For 9 crystals that contain tin, we report the volume per atom and density as obtained from calculations with PET-MAD-S 1.6, run in UPET. The mean atomic mass listed here follows from the formula and is therefore independent of the calculations.

```
crystal	structure	volume per atom (Å³)	mean atomic mass (u)	density (g/cm³)
Si5Sn	P3m1	22.4	43.19	3.21
Ti2GeSnO8	Cmm2	10.6	34.59	5.44
SnP	I4mm	22.4	74.84	5.56
ZnSn3Te4	P4/mmm	30.3	116.49	6.38
SnC	R-3m	16.5	65.36	6.59
HfSn2N4	Pm	16.3	67.42	6.87
AuSn2PO6	Pmm2	13.5	56.14	6.92
Si2SnPb5	P3m1	35.0	151.36	7.19
LuAuSn	half-Heusler	23.8	163.55	11.43
```

The volume per atom ranges from 10.6 Å³ for Ti2GeSnO8 up to 35.0 Å³ for Si2SnPb5. As a rule, though not without exceptions, the crystals whose mean atomic mass is higher are also those whose volume per atom is larger. Set against Si5Sn, HfSn2N4 breaks the pattern: with 67.42 u its mean atomic mass is higher than the 43.19 u of Si5Sn, but with 16.3 Å³ its volume per atom is smaller than the 22.4 Å³ of Si5Sn.